**Bulk modulus, transverse speed of sound and longitudinal speed of sound of crystals that contain selenium**

Calculated values of bulk modulus, transverse speed of sound and longitudinal speed of sound for 11 crystals that contain selenium follow. Method: PBEsol, program: unnamed code.

```json
[
  {"crystal": "MgCdHg3Se5", "structure": "Imm2", "bulk modulus (GPa)": 50, "transverse speed of sound (km/s)": 1.47, "longitudinal speed of sound (km/s)": 3.224},
  {"crystal": "MgCdSeS", "structure": "P3m1", "bulk modulus (GPa)": 53, "transverse speed of sound (km/s)": 1.97, "longitudinal speed of sound (km/s)": 4.277},
  {"crystal": "Zn3HgSe2S2", "structure": "P3m1", "bulk modulus (GPa)": 66, "transverse speed of sound (km/s)": 2.10, "longitudinal speed of sound (km/s)": 4.157},
  {"crystal": "InAgSe2", "structure": "R-3m", "bulk modulus (GPa)": 74, "transverse speed of sound (km/s)": 1.61, "longitudinal speed of sound (km/s)": 3.695},
  {"crystal": "FeCu3Se2S2", "structure": "P-42m", "bulk modulus (GPa)": 39, "transverse speed of sound (km/s)": 1.97, "longitudinal speed of sound (km/s)": 3.575},
  {"crystal": "GeSn2Te3Se", "structure": "Cm", "bulk modulus (GPa)": 35, "transverse speed of sound (km/s)": 1.53, "longitudinal speed of sound (km/s)": 2.955},
  {"crystal": "Al3InSe4", "structure": "Pm-3m", "bulk modulus (GPa)": 68, "transverse speed of sound (km/s)": 1.95, "longitudinal speed of sound (km/s)": 4.309},
  {"crystal": "Mg2Cd4SeS5", "structure": "P3m1", "bulk modulus (GPa)": 58, "transverse speed of sound (km/s)": 2.04, "longitudinal speed of sound (km/s)": 4.413},
  {"crystal": "PtSe2", "structure": "Pa-3", "bulk modulus (GPa)": 130, "transverse speed of sound (km/s)": 1.94, "longitudinal speed of sound (km/s)": 4.218},
  {"crystal": "Sc5As4Se", "structure": "I4/m", "bulk modulus (GPa)": 93, "transverse speed of sound (km/s)": 3.46, "longitudinal speed of sound (km/s)": 5.852},
  {"crystal": "In2Se2S", "structure": "P1", "bulk modulus (GPa)": 23, "transverse speed of sound (km/s)": 1.59, "longitudinal speed of sound (km/s)": 2.804}
]
```

As a rule, the entries with higher longitudinal speeds of sound also show higher transverse speeds of sound. Counterexample: Al3InSe4, longitudinal speed of sound 4.309 km/s, transverse speed of sound 1.95 km/s, against Zn3HgSe2S2, longitudinal speed of sound 4.157 km/s, transverse speed of sound 2.10 km/s. The longitudinal speed of sound is higher for Al3InSe4, the transverse speed of sound lower. PtSe2 and FeCu3Se2S2 also go against the tendency. The longitudinal speed of sound of PtSe2 is higher, 4.218 km/s compared with 3.575 km/s, while the transverse speed of sound of PtSe2 is lower, 1.94 km/s compared with 1.97 km/s for FeCu3Se2S2. Sc5As4Se has the highest transverse speed of sound in the table, 3.46 km/s, and MgCdHg3Se5 the lowest, 1.47 km/s.